### Elastic constant C11 and Drude plasma energy of crystals of two elements

Below are the elastic constant C11 and Drude plasma energy for 7 crystals of two elements, calculated with AM05 as implemented in SIESTA 5.4.2.

```
crystal  structure  C11 (GPa)  Drude plasma energy (eV)
NbN        WC type        605                      1.69
NbP        WC type        281                      2.30
WN         WC type        702                      8.54
HfN      rock salt        629                      9.45
MgAg     CsCl type         92                      8.55
ZrN      rock salt        591                      9.00
YAu      CsCl type        151                      5.44
```

The elastic constant C11 does not follow the Drude plasma energy in any clear way in this set. WN and MgAg have nearly the same Drude plasma energy (8.54 eV and 8.55 eV), yet their elastic constant C11 differs clearly, at 702 GPa and 92 GPa.